The substitution energy, distance to the site's neighbours and change in volume per atom of 6 silicon-doped crystals that contain iron were obtained from PET-OMat-S calculations performed with UPET and are collected in the table.

| crystal | crystal structure | defect | substitution energy (eV) | mean distance to neighbours (Å) | change in volume (%) |
|---|---|---|---|---|---|
| Fe | bcc | Si-doped, cell of 32 atoms | -1.2 | 2.463 | -0.08 |
| AlFe | CsCl type | Si-doped, cell of 32 atoms | -0.6 | 2.393 | -0.73 |
| FeNiAs4 | R-3m | Si-doped, cell of 24 atoms | 0.0 | 2.450 | -0.90 |
| AlFe3 | Fm-3m | Si-doped, cell of 32 atoms | -0.5 | 2.414 | -1.16 |
| FeNi3 | Cu3Au type | Si-doped, cell of 32 atoms | -0.8 | 2.498 | 0.10 |
| Ga4FeCo3 | P4/mmm | Si-doped, cell of 32 atoms | -0.7 | 2.432 | -0.70 |

The distance to the site's neighbours ranges from 2.393 Å for Si-doped AlFe to 2.498 Å for Si-doped FeNi3. Crystals with a larger distance to the site's neighbours tend to have a larger change in volume per atom as well. Not every pair fits. For Si-doped FeNiAs4 the distance to the site's neighbours is 2.450 Å and the change in volume per atom is -0.90 %. For Si-doped AlFe they are 2.393 Å and -0.73 %. The change in volume per atom of Si-doped FeNiAs4 is smaller, although its distance to the site's neighbours is larger.

Only neutral defects are treated here, and the pure elements serve as the reservoir for exchanged atoms in the energies.